**Table of minimum direct gaps: crystals that contain zinc**

Below are minimum direct gaps for 10 crystals that contain zinc. The values come from PBE calculations run in Elk. Structures come from an earlier relaxation with r2SCAN. No calculation went into the mean atomic mass. It is taken from the formula.

| crystal | structure | mean atomic mass (u) | minimum direct gap (eV) |
|---|---|---|---|
| ZnTe | zinc blende | 96.5 | 1.2 |
| ZnTe | wurtzite | 96.5 | 1.2 |
| ZnPbSeS | Pmm2 | 95.9 | 1.4 |
| Zn4Te2SeS | P3m1 | 78.5 | 0.5 |
| Zn4TeSe3 | P-43m | 78.3 | 1.0 |
| ZnCd2HgS4 | P3m1 | 77.4 | 0.7 |
| ZnSe | zinc blende | 72.2 | 1.3 |
| CdZnS2 | R3m | 60.5 | 1.3 |
| ZnO | wurtzite | 40.7 | 0.8 |
| KZnF3 | cubic perovskite | 32.3 | 5.7 |

5.7 eV for KZnF3 is the largest minimum direct gap listed. The smallest is 0.5 eV, for Zn4Te2SeS. Here the mean atomic mass varies without a clear connection to the minimum direct gap.